This brief covers 14 crystals of space group Amm2 that contain oxygen. Their longitudinal speed of sound, Poisson's ratio and Debye temperature were calculated with MACE-MPA-0, run in MACE 0.3.16.

```
crystal,longitudinal speed of sound (km/s),Poisson's ratio,elastic Debye temperature (K)
MgBe3O4,9.4,0.3108,801.0
BaSrZr2O6,6.5,0.2634,497.1
Ba2ScTaO6,5.8,0.2427,456.4
MgHf4ZnO10,5.4,0.3119,390.4
KScZr2O6,6.3,0.3829,376.3
ScTaPb2O6,4.5,0.2851,337.5
Li2NbVO6,5.3,0.3731,331.3
ScTaGe2O6,4.9,0.3518,326.5
Zr3TiN4O2,6.4,0.4195,311.1
Cd2SeSO8,4.3,0.3076,308.3
Mg2ZnHgO4,4.8,0.3677,305.0
ScTaSn2O6,4.5,0.3482,300.6
La2TiFeO6,4.1,0.3556,236.6
SnPbBi2Cl2O4,3.1,0.3511,183.1
```

Of all the entries, MgBe3O4 has the highest longitudinal speed of sound, at 9.4 km/s. The lowest longitudinal speed of sound, 3.1 km/s, is found for SnPbBi2Cl2O4. Where the Debye temperature is higher, the longitudinal speed of sound is mostly higher too. Compare MgHf4ZnO10 with Zr3TiN4O2: the Debye temperature is 390.4 K against 311.1 K, so higher for MgHf4ZnO10, while the longitudinal speed of sound of MgHf4ZnO10 is lower, 5.4 km/s against 6.4 km/s. Of the entries, 3 contain magnesium. Their mean longitudinal speed of sound is 6.5 km/s, compared with 5.1 km/s for the others.